Below you'll find Fermi velocity, density, density of states near the Fermi level and volume per atom of 7 crystals that contain hydrogen, as calculated with PW91 in SIESTA.

| crystal | mean Fermi velocity (×10⁵ m/s) | density (g/cm³) | DOS within 0.2 eV of the Fermi level (states/eV per atom) | volume per atom (Å³) |
|---|---|---|---|---|
| TiH (P4_2/mmc) | 2.452 | 4.047 | 0.58 | 10.0 |
| TiH2 (fluorite) | 1.907 | 3.843 | 0.58 | 7.2 |
| VH2 (fluorite) | 3.411 | 4.724 | 0.48 | 6.2 |
| NbH2 (fluorite) | 5.295 | 6.644 | 0.34 | 7.9 |
| LaH2 (fluorite) | 5.131 | 5.171 | 0.32 | 15.1 |
| ScH2 (fluorite) | 5.442 | 2.873 | 0.24 | 9.1 |
| LuH2 (fluorite) | 7.159 | 9.394 | 0.19 | 10.4 |

Mostly, the crystals with a higher Fermi velocity show a lower density of states near the Fermi level. Not every crystal follows the trend. For NbH2 the Fermi velocity is 5.295 ×10⁵ m/s, higher than the 5.131 ×10⁵ m/s of LaH2, and still its density of states near the Fermi level (0.34 states/eV per atom) is higher than that of LaH2 (0.32 states/eV per atom). Of all entries, LuH2 shows the highest Fermi velocity, 7.159 ×10⁵ m/s, and TiH2 the lowest, 1.907 ×10⁵ m/s.